For 6 point defects in crystals that contain selenium, the outward shift of the neighbours, maximum shift of a host atom and defect formation energy were calculated with LDA, using VASP 6.6.1, and are given below.

```
crystal   crystal structure                                                              defect  mean outward shift of neighbours (Å)  max. shift of a host atom (Å)  defect formation energy (eV)
SrSe2                I4/mcm                                        Se vacancy, cell of 23 atoms                                -1.160                          1.160                          0.97
Sb2TeSe2                  –  Te-on-Sb antisite (next to 3 Se and 3 Te), sheet, cell of 35 atoms                                -0.005                          0.030                          1.16
Hg2SeS                P-4m2                                 Hg-on-Se antisite, cell of 32 atoms                                -0.013                          0.808                          1.64
MgHgSe2                P3m1                                 Se-on-Hg antisite, cell of 36 atoms                                 0.059                          0.109                          1.83
NaAgSe               P4/nmm                                 Ag-on-Na antisite, cell of 24 atoms                                -0.036                          0.150                          1.98
TiSnSeS3               P3m1                                  S-on-Sn antisite, cell of 24 atoms                                -0.108                          0.115                          2.27
```

Where the maximum shift of a host atom was larger, the outward shift of the neighbours was usually smaller. One counterexample was the Hg-on-Se antisite in Hg2SeS, whose maximum shift of a host atom of 0.808 Å was larger than that of the S-on-Sn antisite in TiSnSeS3, at 0.115 Å. Its outward shift of the neighbours, -0.013 Å, was nevertheless larger than the -0.108 Å found for the S-on-Sn antisite in TiSnSeS3. Of the crystals in the table, the Se vacancy in SrSe2 had the largest maximum shift of a host atom, at 1.160 Å, and the Te-on-Sb antisite in Sb2TeSe2 the smallest, at 0.030 Å. Defect energies were for neutral defects, with atoms exchanged with the pure elements.